The lattice parameter a, bulk modulus and linear thermal expansion coefficient at 300 K of 10 crystals of the Cu3Au type that contain titanium in this table come from PBEsol calculations in VASP 6.6.1.

\begin{tabular}{lrrr}
\hline
crystal & a (Å) & bulk modulus (GPa) & linear thermal expansion at 300 K (×10⁻⁶/K) \\
\hline
TiRh3 & 3.80 & 261 & 8 \\
TiIr3 & 3.83 & 328 & 7 \\
TiZn3 & 3.86 & 115 & 14 \\
TiPd3 & 3.87 & 208 & 10 \\
TiAl3 & 3.95 & 112 & 12 \\
Ti3Al & 4.00 & 120 & 9 \\
HfTi3 & 4.15 & 112 & 8 \\
ZrTi3 & 4.16 & 109 & 8 \\
Hf3Ti & 4.33 & 110 & 8 \\
Zr3Ti & 4.37 & 100 & 8 \\
\hline
\end{tabular}

Linear thermal expansion coefficient at 300 K ranges from 7 ×10⁻⁶/K for TiIr3 to 14 ×10⁻⁶/K for TiZn3. The lattice parameter a does not follow the linear thermal expansion coefficient at 300 K in any clear way here.